## Densities of crystals of two elements

For 13 crystals of two elements, we compute the densities with PBE, using the unnamed plane-wave code, and collect the results in the table below. Unlike the other columns, the mean atomic mass is not a calculated result but follows from the formula.

| crystal | structure | mean atomic mass (u) | density (g/cm³) |
|---|---|---|---|
| Pt2As | Pnnm | 155.0 | 15.04 |
| FePt | P6_3/mmc | 125.5 | 12.30 |
| HfH | zinc blende | 89.7 | 11.64 |
| RuPb2 | rutile | 171.8 | 10.65 |
| TiTe2 | P6_3/mmc | 101.0 | 6.97 |
| CsAg3 | Cu3Au type | 114.1 | 6.66 |
| ZnO | Pm-3m | 40.7 | 5.86 |
| Ti4C3 | I4/mmm | 32.5 | 4.67 |
| NiSi2 | Pnnm | 38.3 | 4.64 |
| Sn2P3 | P-3m1 | 66.1 | 4.42 |
| Si3O | P6_3/mmc | 25.1 | 3.17 |
| SiO3 | ReO3 type | 19.0 | 3.01 |
| Al2H | P4/mmm | 18.3 | 2.14 |

The density ranges from 2.14 g/cm³ for Al2H up to 15.04 g/cm³ for Pt2As. As a rule, the table shows a higher density for crystals whose mean atomic mass is higher. The trend breaks for RuPb2 and FePt. Although the mean atomic mass of RuPb2 is higher (171.8 u, compared with 125.5 u for FePt), the density of RuPb2 is lower (10.65 g/cm³, compared with 12.30 g/cm³). Although its atoms are heavier, RuPb2 is less dense than FePt because each atom occupies more space (26.80 Å³ compared with 16.94 Å³). Density equals mean atomic mass over volume per atom, so this difference decides the result. The same happens with CsAg3 and HfH. CsAg3 has the higher mean atomic mass, at 114.1 u compared with 89.7 u for HfH, but its density is lower, at 6.66 g/cm³ against 11.64 g/cm³. Why is CsAg3 less dense than HfH when its atoms are heavier? Each atom in CsAg3 takes up 28.47 Å³, while in HfH it takes up 12.80 Å³. With density given by mean atomic mass over volume per atom, the larger volume wins. If we split the table, the 3 crystals that contain silicon reach a mean density of 3.61 g/cm³, and the rest reach 8.04 g/cm³.